Change in volume per atom, distance to the site's neighbours and substitution energy of platinum-doped crystals

This table covers change in volume per atom, distance to the site's neighbours and substitution energy for 6 platinum-doped crystals. The numbers come from calculations. They were run in GPAW 26.7.0 with r2SCAN.

\begin{tabular}{lrrrrr}
\hline
crystal & crystal structure & defect & change in volume (\%) & mean distance to neighbours (Å) & substitution energy (eV) \\
\hline
Ti3Au & Pm-3n & Pt-doped, cell of 32 atoms & -0.430 & 2.8137 & -1.16 \\
Ga5Ni & I4/mcm & Pt-doped, cell of 24 atoms & 2.236 & 2.6473 & -0.88 \\
Li2MgSi & P-43m & Pt-doped, cell of 32 atoms & -1.854 & 2.5930 & -0.73 \\
IrGe4 & P3\_121 & Pt-doped, cell of 30 atoms & 0.405 & 2.6048 & 0.15 \\
CoSi2 & fluorite & Pt-doped, cell of 24 atoms & 1.746 & 2.3685 & 0.90 \\
InCuSe2 & I-42d & Pt-doped, cell of 32 atoms & 0.685 & 2.4835 & 1.50 \\
\hline
\end{tabular}

The top value of the substitution energy belongs to Pt-doped InCuSe2: 1.50 eV. The bottom value belongs to Pt-doped Ti3Au: -1.16 eV. There is an inverse trend here. Where the substitution energy is higher, the distance to the site's neighbours is mostly smaller. Pt-doped IrGe4 and Pt-doped Li2MgSi break this trend. Pt-doped IrGe4 has the higher substitution energy of the two, 0.15 eV against -0.73 eV. Yet its distance to the site's neighbours is larger: 2.6048 Å against 2.5930 Å. The defect energies are for neutral defects. The reference for exchanged atoms is the pure elements.